**Change in volume per atom and distance to the site's neighbours of point defects in crystals that contain carbon**

Below are the change in volume per atom and distance to the site's neighbours of 8 point defects in crystals that contain carbon. They come from r2SCAN calculations in the unnamed code.

| crystal | crystal structure | defect | change in volume (%) | mean distance to neighbours (Å) |
|---|---|---|---|---|
| NbSi5C6 | P3m1 | 4.17% B | 0.4 | 2.08 |
| TaNbC2 | C2/m | 12.5% Mo | −0.4 | 2.25 |
| Si9C | I-4m2 | Mg-doped, cell of 50 atoms | −0.1 | 2.49 |
| TiTaC | Imma | Nb-doped, cell of 24 atoms | 0.3 | 2.20 |
| Ti5C2N3 | C2/m | P-doped, cell of 30 atoms | 3.5 | 2.31 |
| SnGeSiC | Pm | 16.7% B | 1.0 | 2.12 |
| SiC | R3m | 12.5% Cu | 1.0 | 1.97 |
| HfC | rock salt | Si-doped, cell of 54 atoms | 1.7 | 2.47 |

Change in volume per atom and distance to the site's neighbours vary without a clear pattern across the table.